The table below lists band gap and effective hole mass for 8 crystals that contain selenium. These are calculated values, obtained with r2SCAN+rVV10 using VASP 6.6.1. All structures used here come from an earlier relaxation with PBEsol.

| crystal | band gap (eV) | hole mass (mₑ) |
|---|---|---|
| Cd4TeSeS2 (P3m1) | 0.32 | 0.3 |
| Cd5Se2S3 (R3m) | 1.07 | 0.3 |
| CdSe (wurtzite) | 1.09 | 0.3 |
| Zn5PbSe4S2 (Cm) | 1.31 | 0.6 |
| Zn5Se2S3 (R3m) | 2.01 | 0.4 |
| TaNbTl6Se8 (P-43m) | 2.15 | 0.7 |
| TiSnSe4O12 (P-1) | 3.04 | 2.3 |
| Li8Se3S (Pm-3m) | 3.39 | 0.6 |

At the top end of the band gap column sits Li8Se3S with 3.39 eV. At the bottom end sits Cd4TeSeS2 with 0.32 eV. In most cases, a crystal whose band gap is larger also has an effective hole mass that is larger. Li8Se3S goes against this. Its band gap is larger than that of TaNbTl6Se8 (3.39 eV against 2.15 eV), yet its effective hole mass is smaller (0.6 mₑ against 0.7 mₑ). Averaged over the 3 entries that contain cadmium, the band gap is 0.83 eV, compared with 2.38 eV for the remaining ones.